# Table: distance to the site's neighbours, density of states near the Fermi level and substitution energy for point defects in crystals that contain niobium

Below are 16 point defects in crystals that contain niobium with their distance to the site's neighbours, density of states near the Fermi level and substitution energy, as calculated in the unnamed code with PBE.

| crystal | crystal structure | defect | mean distance to neighbours (Å) | DOS within 0.4 eV of the Fermi level (states/eV per atom) | substitution energy (eV) |
|---|---|---|---|---|---|
| Ti5Nb | P6/mmm | Sc-doped, cell of 36 atoms | 3.0442 | 1.3 | 0.20 |
| NbCr2 | cubic Laves | Ti-doped, cell of 24 atoms | 2.5303 | 0.9 | −0.06 |
| ScNb3Re2 | Imm2 | Mg-doped, cell of 36 atoms | 3.1732 | 0.6 | 1.16 |
| NbReSi | P-62m | Sb-doped, cell of 27 atoms | 2.6885 | 0.5 | 2.84 |
| Nb2CN | Imm2 | O-doped, cell of 32 atoms | 2.2828 | 0.5 | −2.02 |
| Nb3Al8 | C2/m | Ge-doped, cell of 33 atoms | 2.8453 | 0.4 | 0.17 |
| TaNbC2 | P-6m2 | V-doped, cell of 32 atoms | 2.0952 | 0.4 | 0.35 |
| TaNb3C3 | R3m | W-doped, cell of 28 atoms | 2.0977 | 0.4 | 0.97 |
| TiNb3N4 | Imm2 | Hf-doped, cell of 32 atoms | 2.2515 | 0.4 | 0.29 |
| Ti3NbAl2C2 | P3m1 | N-doped, cell of 32 atoms | 2.1375 | 0.4 | −1.40 |
| Ti3NbSi8 | Cm | Hf-doped, cell of 24 atoms | 2.7260 | 0.4 | 0.22 |
| Ta2NbGe6 | C222 | Ti-doped, cell of 36 atoms | 2.7948 | 0.3 | −0.69 |
| Ta2NbC3 | P-3m1 | Ti-doped, cell of 24 atoms | 2.2203 | 0.3 | −0.83 |
| TiTa2NbC4 | R3m | Zr-doped, cell of 32 atoms | 2.2730 | 0.3 | 0.18 |
| Zr2Hf2NbN5 | R3m | O-doped, cell of 40 atoms | 2.3728 | 0.3 | −1.36 |
| TiTaNbSi6 | P2 | Ge-doped, cell of 36 atoms | 2.7231 | 0.3 | 0.39 |

The substitution energy ranges from −2.02 eV for O-doped Nb2CN up to 2.84 eV for Sb-doped NbReSi. We see no clear connection between the density of states near the Fermi level and the substitution energy here.

For the defect energies, atoms are exchanged with the pure elements, and the defects carry no charge.